Computed band gaps for crystals that contain gallium

For 16 crystals that contain gallium, we calculated the band gaps with PBE+D3, using GPAW. The results are collected in the table below. The geometries were taken from a preceding relaxation with PBE. The column for the mean atomic mass is derived from the formula rather than from the calculations.

```
crystal      structure  band gap (eV)  mean atomic mass (u)
Ga2InSbAs2        P3m1          0.000                 87.64
GaInSbAs           R3m          0.000                 95.31
AlGaSbAs           R3m          0.000                 73.35
GaAl3As4          P2/m          0.000                 56.29
Ga2BiSb            R3m          0.000                117.55
Mg10GaTl            C2          0.000                 43.10
AlGa2SbAs2        P3m1          0.000                 73.01
GaAlSb2          F-43m          0.185                 85.06
Ga4In4As3P5         Cm          0.309                 69.86
GaInN2            R-3m          0.417                 53.14
Al3GaSb4         P-43m          0.453                 79.71
AlGa2InP4           Pm          1.107                 50.64
AlGaInP3          Imm2          1.382                 50.74
AlGa5P6           P3m1          1.670                 46.79
Al5GaN6           P31m          3.647                 24.06
BaLiGaF6         P-31c          6.147                 36.44
```

A higher mean atomic mass is mostly accompanied by a smaller band gap in this set, though not in every case. Compared with Mg10GaTl, Al3GaSb4 has a higher mean atomic mass (79.71 u versus 43.10 u) but a band gap that is larger (0.453 eV versus 0.000 eV), contrary to the general tendency. A mean band gap of 0.091 eV is found for the 7 crystals that contain antimony, compared with 1.631 eV for the rest.